The minimum direct gaps shown for the following 12 crystals of space group P6_3/mmc were obtained by calculation, with LDA (VWN) as the method and FLEUR as the code. Before these calculations, all structures were relaxed with PBEsol. Unlike the other columns, the mean atomic mass is taken from the formula, not calculated.

| crystal | mean atomic mass (u) | minimum direct gap (eV) |
|---|---|---|
| LiTaTe2 | 110.8 | 0.99 |
| LiTaSe2 | 86.5 | 1.53 |
| LiTaS2 | 63.0 | 1.66 |
| LuGaO3 | 58.5 | 2.73 |
| KLiSe2 | 51.0 | 0.83 |
| LiInC | 44.6 | 0.35 |
| GaCuO2 | 41.3 | 1.66 |
| Li3Sb | 35.6 | 1.85 |
| ScGaO3 | 32.5 | 2.97 |
| AlCuO2 | 30.6 | 2.54 |
| ScAlO3 | 24.0 | 3.18 |
| C | 12.0 | 4.93 |

At 4.93 eV, the minimum direct gap of C is the largest in the set. At the other end is LiInC, with 0.35 eV. Crystals with a higher mean atomic mass tend to have a smaller minimum direct gap.

One exception is LiTaSe2. Its mean atomic mass of 86.5 u is higher than the 44.6 u of LiInC, but its minimum direct gap, 1.53 eV, is larger than that of LiInC, 0.35 eV. The minimum direct gap drops steadily as one element is replaced by the next heavier member of its group (LiTaS2 1.66 eV, LiTaSe2 1.53 eV, LiTaTe2 0.99 eV). On average, the minimum direct gap is 1.20 eV for the 6 crystals that contain lithium, and 3.00 eV for the rest.